Calculated mean nearest-neighbour distance and density are given for 9 crystals of space group Pm-3m, using r2SCAN+rVV10 as implemented in VASP 6.6.1. Mean atomic mass is derived from composition, not from the calculations.

```
crystal,mean nearest-neighbour distance (Å),density (g/cm³),mean atomic mass (u)
Ca3SnO,2.6061,3.8,50.99
Sn,3.0426,7.0,118.71
ZrHf3O8,2.1797,9.8,62.89
La3AlC,2.8158,5.4,91.14
Hf3TiO8,2.1347,9.6,59.28
Ca3BiN,2.6440,4.9,68.64
SiGe3C4,2.1382,6.2,36.75
Ca3SbN,2.6219,3.7,51.20
LaC6,1.5542,4.8,30.14
```

A larger mean nearest-neighbour distance mostly goes with a higher mean atomic mass, though not in every case. An exception is Ca3SnO, whose mean nearest-neighbour distance of 2.6061 Å exceeds that of Hf3TiO8 (2.1347 Å), yet whose mean atomic mass (50.99 u) is lower than that of Hf3TiO8 (59.28 u). Likewise, Ca3SbN shows a larger mean nearest-neighbour distance than ZrHf3O8 (2.6219 Å versus 2.1797 Å), while its mean atomic mass (51.20 u) is lower than that of ZrHf3O8 (62.89 u). We find the smallest mean nearest-neighbour distance for LaC6, 1.5542 Å, and the largest for Sn, 3.0426 Å.